The density of states near the Fermi level, net spin moment per atom and work function of 11 films that contain iron were calculated with LDA in SIESTA, and the results are collected in the following table. The calculations were performed on structures relaxed beforehand with PBEsol.

```
crystal       crystal structure    film  DOS within 0.2 eV of the Fermi level (states/eV per atom)  net moment per atom (μB)  work function (eV)
FePd(11-20)                R-3m   9.3 Å                                                      0.881                      1.61               4.455
Fe2Si(001)               I4/mmm  13.2 Å                                                      0.980                      0.94               4.561
Fe3Sn(110)                Fm-3m   4.2 Å                                                      0.927                      1.74               4.673
FeNi3(311)           Cu3Au type   4.2 Å                                                      1.088                      1.24               4.739
Fe2MoB4(001)               Immm   6.3 Å                                                      0.699                      0.39               4.753
FeCo2Ni(110)             P4/mmm   5.2 Å                                                      1.438                      1.71               4.792
AlFe3(110)                Fm-3m   6.0 Å                                                      1.045                      1.65               4.812
FeCo2Ge(110)            Heusler   8.0 Å                                                      0.676                      1.21               4.861
FeNi2(110)                 Pmmm   8.1 Å                                                      1.061                      1.32               5.037
Fe2PdPt(110)               Pmmm   4.3 Å                                                      0.924                      1.70               5.125
FeNi2Pt(110)               Pmmm   6.3 Å                                                      1.061                      1.18               5.408
```

No crystal in the table exceeds the net spin moment per atom of Fe3Sn(110) (1.74 μB), and none falls below that of Fe2MoB4(001) (0.39 μB). Within this set, the net spin moment per atom gives no useful indication of the density of states near the Fermi level. Although the net spin moment per atom of Fe3Sn(110), 1.74 μB, is almost equal to that of FeCo2Ni(110), 1.71 μB, their densities of states near the Fermi level differ clearly, at 0.927 states/eV per atom and 1.438 states/eV per atom.